### Calculated band gaps for crystals that contain lead

The table below lists the band gaps of 8 crystals that contain lead, calculated with LDA+U in Quantum ESPRESSO. Before these calculations, the structures had been relaxed with PBEsol. The mean atomic mass column does not come from the calculations but from the chemical formula.

| crystal | band gap (eV) | mean atomic mass (u) |
|---|---|---|
| TiSnPb2O6 (P4mm) | 1.96 | 67.70 |
| BaSrPb2O6 (Imm2) | 0.38 | 73.53 |
| CaZrTiPbO6 (Amm2) | 2.78 | 48.24 |
| Sr2HfPbO6 (P4/mmm) | 0.70 | 65.69 |
| PbTiO3 (R3m) | 2.38 | 60.61 |
| CaZrTiPbO6 (Pm) | 2.98 | 48.24 |
| ZrTiPb2O6 (P4/mmm) | 2.01 | 64.95 |
| CaZrTiPbO6 (Aem2) | 2.74 | 48.24 |

The band gap ranges from 0.38 eV for BaSrPb2O6 to 2.98 eV for CaZrTiPbO6 (Pm). The mean atomic mass and the band gap mostly move in opposite directions here: when the mean atomic mass is higher, the band gap tends to be smaller. Compare TiSnPb2O6 and Sr2HfPbO6: the mean atomic mass is higher for TiSnPb2O6 (67.70 u, against 65.69 u), but the band gap is larger (1.96 eV, against 0.70 eV). Sr2HfPbO6 and ZrTiPb2O6 have nearly the same mean atomic mass (65.69 u and 64.95 u), but clearly different band gaps: 0.70 eV against 2.01 eV. On average, the band gap is 2.83 eV for the 3 crystals that contain calcium and 1.49 eV for the remaining ones.